Listed below are 10 antimony-doped crystals with their density of states near the Fermi level and substitution energy, all calculated with r2SCAN using the unnamed code.

| crystal | crystal structure | defect | DOS within 0.4 eV of the Fermi level (states/eV per atom) | substitution energy (eV) |
|---|---|---|---|---|
| Si5Ge5SnC | Pm | Sb-doped, cell of 24 atoms | 0.112 | −0.321 |
| PtSn2 | fluorite | Sb-doped, cell of 24 atoms | 0.355 | 0.470 |
| Fe | fcc | Sb-doped, cell of 27 atoms | 0.847 | 0.586 |
| Ag3BiTe4 | C2/m | Sb-doped, cell of 24 atoms | 0.419 | 0.629 |
| Hf2Ge | I4/mcm | Sb-doped, cell of 24 atoms | 0.371 | 0.825 |
| Hf5Si3 | P6_3/mcm | Sb-doped, cell of 32 atoms | 0.474 | 0.910 |
| Co | fcc | Sb-doped, cell of 27 atoms | 0.796 | 1.347 |
| Nb4As3P | Cm | Sb-doped, cell of 48 atoms | 0.248 | 2.313 |
| MoSi3C4 | P3m1 | Sb-doped, cell of 32 atoms | 0.307 | 3.415 |
| Nb3S4 | P6_3/m | Sb-doped, cell of 28 atoms | 0.276 | 4.288 |

Within this table, the substitution energy cannot be read from the density of states near the Fermi level. All defects are neutral. Their energies refer to atoms exchanged with the pure elements.